Densities of crystals of space group P6/mmm that contain nitrogen

Here we consider 21 crystals of space group P6/mmm that contain nitrogen and report their densities, which were calculated at the PBE level with VASP 6.6.1. Unlike the other columns, the mean atomic mass is fixed by the formula and needs no calculation.

| crystal | density (g/cm³) | mean atomic mass (u) |
|---|---|---|
| Mg5ZrN2 | 2.6 | 30 |
| SiBN2 | 2.7 | 17 |
| Mg3TiN3 | 2.8 | 23 |
| Ca2Ge2N | 2.9 | 48 |
| ZrAl3B3N | 3.6 | 27 |
| Ti2BN3 | 3.8 | 25 |
| ZrNb2N3 | 4.1 | 53 |
| Sc3Hf2N | 4.2 | 84 |
| Sc2GaN3 | 4.2 | 34 |
| Ti2BN | 4.5 | 30 |
| Ga5N2 | 4.7 | 54 |
| CaZr2N3 | 5.1 | 44 |
| SbAsN2 | 5.5 | 56 |
| In3PN2 | 6.5 | 67 |
| Mg2BiN3 | 6.5 | 50 |
| La5N | 7.3 | 118 |
| TaNbN2 | 7.6 | 75 |
| TaNb2N3 | 9.3 | 68 |
| W2SnN3 | 11.9 | 88 |
| TaN2 | 12.3 | 70 |
| Hf2TaN2 | 12.4 | 113 |

At one end of the range stands Hf2TaN2, with a density of 12.4 g/cm³, and at the other Mg5ZrN2, with 2.6 g/cm³. On the whole, the mean atomic mass is higher where the density is higher, although the trend is not strict. Not every pair follows this pattern. Although Mg2BiN3 has a higher density than Sc3Hf2N, 6.5 g/cm³ versus 4.2 g/cm³, its mean atomic mass of 50 u is lower than that of Sc3Hf2N, which is 84 u. The lower density of Sc3Hf2N follows from the space its atoms occupy. Its volume per atom is 33.7 Å³, compared with 12.8 Å³ for Mg2BiN3, and this outweighs the heavier atoms, because density is mean atomic mass over volume per atom. Although the density of TaN2 (12.3 g/cm³) is close to that of Hf2TaN2 (12.4 g/cm³), the mean atomic mass is quite different: 70 u for TaN2 against 113 u for Hf2TaN2. The mean density is 10.4 g/cm³ among the 4 crystals that contain tantalum and 4.9 g/cm³ among the remaining ones.